Band gaps of crystals that contain yttrium

For 9 crystals that contain yttrium, the table gives band gaps as calculated with SCAN in VASP. The crystal structures were relaxed beforehand with another method, PBEsol. Mean atomic masses are taken from the formula and are not results of the calculations.

```
crystal             band gap (eV)  mean atomic mass (u)
YScAlInN4 (Cm)                1.7                  41.5
YScTe2 (R-3m)                 0.0                  97.3
YS (rock salt)                0.0                  60.5
YScN2 (P4/mmm)                0.4                  40.5
YHf (C2/m)                    0.0                 133.7
La3YAl4O12 (Im-3m)            3.9                  40.3
YO (zinc blende)              0.0                  52.5
YTlGe2N4 (I-4)                1.2                  61.8
LaY3O6 (Cm)                   4.5                  50.2
```

A tendency is clear: where the mean atomic mass is higher, the band gap is mostly smaller. Against the trend, the band gap of YTlGe2N4 (1.2 eV) is larger than that of YO (0.0 eV), even though the mean atomic mass of YTlGe2N4 is higher, 61.8 u against 52.5 u. Likewise, LaY3O6 has a higher mean atomic mass than YScN2 (50.2 u vs. 40.5 u), and still the band gap of LaY3O6, 4.5 eV, is larger than that of YScN2, 0.4 eV.